# Worked example: effective electron mass and band gap of crystals of space group Cm

Using VASP at the PBEsol level, we computed the effective electron mass and band gap of 9 crystals of space group Cm. The table collects these results.

| crystal | electron mass (mₑ) | band gap (eV) |
|---|---|---|
| SrHfTaNbO8 | 1.34 | 3.06 |
| SrHfNb2O8 | 1.48 | 2.82 |
| AlInBN3 | 0.31 | 1.74 |
| Mg5HgTe5S | 0.15 | 1.44 |
| AlGa7As5P3 | 0.08 | 0.91 |
| Ca2MgCd2HgO6 | 0.27 | 0.75 |
| Cd6Te5Se | 0.05 | 0.51 |
| AlGa3In2As5P | 0.04 | 0.36 |
| Sc5AlGaN7 | 0.30 | 0.32 |

In most cases, the crystal with the larger band gap also has the larger effective electron mass. A counterexample is found in AlGa7As5P3 and Sc5AlGaN7: 0.91 eV against 0.32 eV in band gap, so AlGa7As5P3 has the larger band gap, but 0.08 mₑ against 0.30 mₑ in effective electron mass, so its effective electron mass is smaller.